# Computed Poisson's ratio, lattice parameter a, longitudinal speed of sound and Debye temperature for crystals of space group Im-3m that contain iridium

Calculated values of Poisson's ratio, lattice parameter a, longitudinal speed of sound and Debye temperature are given below for 8 crystals of space group Im-3m that contain iridium. All calculations were performed with PET-OMAD-S in UPET 0.3.1.

| crystal | Poisson's ratio | a (Å) | longitudinal speed of sound (km/s) | elastic Debye temperature (K) |
|---|---|---|---|---|
| Y4CuIr3 | 0.363 | 6.782 | 3.946 | 228.12 |
| Y4Cu3Ir | 0.307 | 6.816 | 4.247 | 275.76 |
| AlGa3Ir4 | 0.341 | 6.022 | 4.645 | 319.54 |
| Sc3AlIr4 | 0.300 | 6.274 | 4.851 | 346.25 |
| Al3GaIr4 | 0.306 | 5.992 | 5.045 | 373.11 |
| ScAl3Ir4 | 0.274 | 6.077 | 5.272 | 404.49 |
| Al4RhIr3 | 0.284 | 5.969 | 5.457 | 420.19 |
| Al4Rh3Ir | 0.279 | 5.950 | 5.935 | 461.37 |

The lattice parameter a is largest for Y4Cu3Ir and smallest for Al4Rh3Ir, with values of 6.816 Å and 5.950 Å respectively. Crystals with a higher Debye temperature mostly have a smaller lattice parameter a. Not all crystals follow this pattern. For Y4Cu3Ir, the Debye temperature is 275.76 K and thus higher than the 228.12 K of Y4CuIr3, while the lattice parameter a of Y4Cu3Ir (6.816 Å) is larger than that of Y4CuIr3 (6.782 Å).